Effective electron mass, density, minimum direct gap and volume per atom of 11 crystals that contain oxygen, from LDA calculations in VASP.

\begin{tabular}{lrrrrr}
\hline
crystal & structure & electron mass (mₑ) & density (g/cm³) & minimum direct gap (eV) & volume per atom (Å³) \\
\hline
LuAlO3 & R-3 & 0.5 & 7.8 & 4.836 & 10.6 \\
Si3GeO8 & C2 & 0.6 & 2.8 & 4.810 & 13.9 \\
Ti2Bi2O7 & Fd-3m & 0.9 & 7.8 & 2.607 & 12.1 \\
HfSiGeSnO8 & I-4m2 & 0.3 & 6.7 & 2.464 & 10.9 \\
Lu2GaInO6 & P-6m2 & 0.3 & 8.4 & 2.327 & 12.5 \\
HfSiGeSnO8 & P-1 & 0.4 & 7.1 & 2.323 & 10.2 \\
HfTi3O8 & C222 & 0.6 & 5.3 & 2.242 & 11.7 \\
GaAgO2 & R-3m & 0.4 & 7.5 & 2.051 & 11.6 \\
SnO2 & P6\_3/mmc & 0.3 & 2.9 & 1.756 & 28.3 \\
TaPb2BiO6 & I4/m & 0.4 & 10.3 & 1.698 & 14.5 \\
Li4WO4 & I4/mmm & 1.4 & 5.0 & 0.633 & 10.2 \\
\hline
\end{tabular}

LuAlO3 has the largest minimum direct gap (4.836 eV), and Li4WO4 has the smallest minimum direct gap (0.633 eV). No clear link between minimum direct gap and density appears here. Despite close minimum direct gap values of 4.836 eV and 4.810 eV, LuAlO3 and Si3GeO8 differ clearly in density: 7.8 g/cm³ and 2.8 g/cm³.